Calculated density of states near the Fermi level and maximum atomic spin moment of crystals that contain oxygen

For 17 crystals that contain oxygen, the density of states near the Fermi level and maximum atomic spin moment were computed with LAK using VASP 6.6.1, and the results are collected in the following table. The geometries were taken from an earlier relaxation with PBE.

```
crystal     structure  DOS within 0.2 eV of the Fermi level (states/eV per atom)  max. spin moment of an atom (μB)
NbFePb2O6      P4/mmm                                                        0.0                              4.19
MnWO4            Cmmm                                                        0.2                              4.12
Fe2RuBiO6          R3                                                        0.5                              3.99
Sr2FePtO6      P4/mmm                                                        0.4                              3.69
BaCr2Bi2O      P4/mmm                                                        0.2                              3.38
SrFeCO2        P4/mmm                                                        0.2                              3.12
Sr2Co2O5       P4/mmm                                                        0.4                              2.83
CoAgO2         P4/mmm                                                        0.4                              2.71
MnCrO4           Cmmm                                                        0.2                              2.67
VWO4            I-4m2                                                        0.4                              2.13
Ba2InReO6       Fm-3m                                                        0.4                              1.76
NbRuO4           Cmmm                                                        0.3                              0.97
Ti3Pb3S2O2         C2                                                        0.4                              0.90
Na4IrO4          I4/m                                                        0.6                              0.85
TiTaO4          P-4m2                                                        0.3                              0.81
TiTaO4          I-4m2                                                        0.3                              0.70
Al2TlCuO4       P-6m2                                                        0.1                              0.20
```

The maximum atomic spin moments range from 0.20 μB for Al2TlCuO4 to 4.19 μB for NbFePb2O6. No tendency linking the density of states near the Fermi level to the maximum atomic spin moment could be identified from these data. A mean maximum atomic spin moment of 3.75 μB is obtained for the 4 crystals that contain iron, compared with 1.85 μB for the others.

Some of these crystals exist only on paper, and calculations of this kind do not indicate whether the others can be made.